# Table of density of states near the Fermi level and Fermi velocity for crystals of space group I4/mmm

The table lists the density of states near the Fermi level and Fermi velocity of 16 crystals of space group I4/mmm, calculated with WC in FLEUR. The calculations start from structures that had already been relaxed with PBEsol.

```
crystal  DOS within 0.2 eV of the Fermi level (states/eV per atom)  mean Fermi velocity (×10⁵ m/s)
VPd3                                                          0.83                           2.931
Co3Ni                                                         1.01                           3.086
Fe2CoPd                                                       0.93                           3.245
CoCu2                                                         0.81                           3.577
LiHf2                                                         0.56                           4.195
TiSi2                                                         0.79                           4.250
TiGe2                                                         0.65                           4.426
ZrH2                                                          0.19                           4.545
NbPd3                                                         0.47                           4.597
Hf2Au                                                         0.36                           4.940
TaPd3                                                         0.36                           5.340
NbW2                                                          0.39                           8.392
NaIn2                                                         0.32                           9.190
Cu2Au                                                         0.29                          10.385
SiGe2                                                         0.43                          11.919
Al3Cu                                                         0.34                          12.697
```

In most pairs of crystals, the one whose Fermi velocity is higher has the lower density of states near the Fermi level. One departure from the trend concerns SiGe2 and ZrH2. The Fermi velocity is 11.919 ×10⁵ m/s for SiGe2 and 4.545 ×10⁵ m/s for ZrH2, while the density of states near the Fermi level is 0.43 states/eV per atom and 0.19 states/eV per atom respectively, so the density of states near the Fermi level of SiGe2 is higher. Al3Cu shows the highest Fermi velocity in the table (12.697 ×10⁵ m/s), while VPd3 shows the lowest Fermi velocity (2.931 ×10⁵ m/s).